The table lists band gap, volume per atom and density for 12 crystals that contain gallium, calculated with SOGGA in VASP.

```
crystal             band gap (eV)  volume per atom (Å³)  density (g/cm³)
Ga2InAsN2 (P3m1)             0.00                  16.1              6.1
Ga4BiAs3 (P-43m)             0.00                  24.5              6.0
GaInCuAgSe4 (I-4)            0.00                  23.9              5.8
Ga6As5N (P31m)               0.00                  20.1              5.6
Al3GaIn2Sb6 (P3m1)           0.00                  30.6              5.0
GaAgSe2 (I-42d)              0.28                  24.0              5.8
Al3GaIn2As6 (P3m1)           0.32                  24.3              4.7
GaAs (wurtzite)              0.56                  22.4              5.4
Al3GaIn2N6 (P3m1)            0.71                  12.1              5.3
NaGa2AgSe4 (I-4)             0.97                  25.1              4.9
Al3GaIn2P6 (P3m1)            1.14                  21.8              3.6
Mg2GaAgSe4 (I-42m)           1.35                  25.0              4.5
```

Where the band gap is larger, the density is usually lower. An exception: GaAgSe2 has the larger band gap (0.28 eV against 0.00 eV for Al3GaIn2Sb6) but a higher density (5.8 g/cm³ against 5.0 g/cm³). Al3GaIn2N6 is another exception: its band gap is larger than that of Al3GaIn2As6 (0.71 eV against 0.32 eV), yet its density is higher (5.3 g/cm³ against 4.7 g/cm³). The density spans from 3.6 g/cm³ for Al3GaIn2P6 to 6.1 g/cm³ for Ga2InAsN2. Averaged over the 4 crystals that contain aluminium, the density is 4.7 g/cm³. For the rest it is 5.5 g/cm³.